Below are the surface energy and band gap for 8 films with (110) faces that contain indium. All values were calculated with PBEsol using GPAW 26.7.0.

<table>
<tr><th>crystal</th><th>crystal structure</th><th>film</th><th>surface energy (J/m²)</th><th>band gap (eV)</th></tr>
<tr><td>InAlSb2(110)</td><td>I-42d</td><td>4.5 Å</td><td>0.46</td><td>1.22</td></tr>
<tr><td>InAgS2(110)</td><td>I-42d</td><td>8.2 Å</td><td>0.42</td><td>1.21</td></tr>
<tr><td>MgIn(110)</td><td>P4/mmm</td><td>13.7 Å</td><td>0.69</td><td>0.00</td></tr>
<tr><td>LuZnInNi(110)</td><td>F-43m</td><td>4.6 Å</td><td>1.22</td><td>0.00</td></tr>
<tr><td>LiIn2Ru(110)</td><td>Heusler</td><td>6.8 Å</td><td>1.12</td><td>0.00</td></tr>
<tr><td>InPbTe2(110)</td><td>P4/mmm</td><td>9.5 Å</td><td>0.24</td><td>0.00</td></tr>
<tr><td>InRh(110)</td><td>CsCl type</td><td>9.0 Å</td><td>1.28</td><td>0.00</td></tr>
<tr><td>InBi(110)</td><td>zinc blende</td><td>14.2 Å</td><td>0.33</td><td>0.00</td></tr>
</table>

For these crystals, the band gap does not follow the surface energy in any clear way. For the surface energy, the extremes are InRh(110) at 1.28 J/m² and InPbTe2(110) at 0.24 J/m².